Effective hole mass, shear modulus and bulk modulus across crystals that contain selenium, calculated values

For 15 crystals that contain selenium I calculated the effective hole mass, shear modulus and bulk modulus with rVV10 in the unnamed plane-wave code. The results are in the table that follows.

| crystal | hole mass (mₑ) | shear modulus (GPa) | bulk modulus (GPa) |
|---|---|---|---|
| H16Se2C11 (P-1) | 1.5 | 4 | 13.48 |
| H2SeC4N (P2_1/c) | 2.8 | 5 | 15.43 |
| Ag2WSe4 (I-42m) | 0.7 | 13 | 24.80 |
| ThSe2S (Pm) | 1.4 | 14 | 32.95 |
| Pb4TeSeS2 (Pm) | 0.2 | 16 | 37.24 |
| ZnSiSe3 (R-3) | 0.3 | 17 | 42.57 |
| Ga4Se3S (Cm) | 0.2 | 18 | 31.75 |
| Ge4SeS3 (R3m) | 0.4 | 22 | 39.86 |
| La2SeCl2F2 (R-3m) | 1.0 | 23 | 44.28 |
| ZrTiSe3S3 (Pm) | 0.5 | 23 | 41.05 |
| Sc2Ge2Se3S2 (P-3m1) | 0.7 | 24 | 44.41 |
| Si4Se7S (P3m1) | 0.4 | 24 | 39.68 |
| Si2SeS3 (P-3m1) | 0.6 | 28 | 43.64 |
| MoTeSe (P-6m2) | 1.0 | 29 | 45.09 |
| Pt4SeS3O4 (P3m1) | 0.6 | 46 | 80.60 |

Averaged over the 9 crystals that contain sulfur, the effective hole mass is 0.6 mₑ, against 1.2 mₑ for the rest. Within this table, the effective hole mass does not follow the shear modulus in either direction.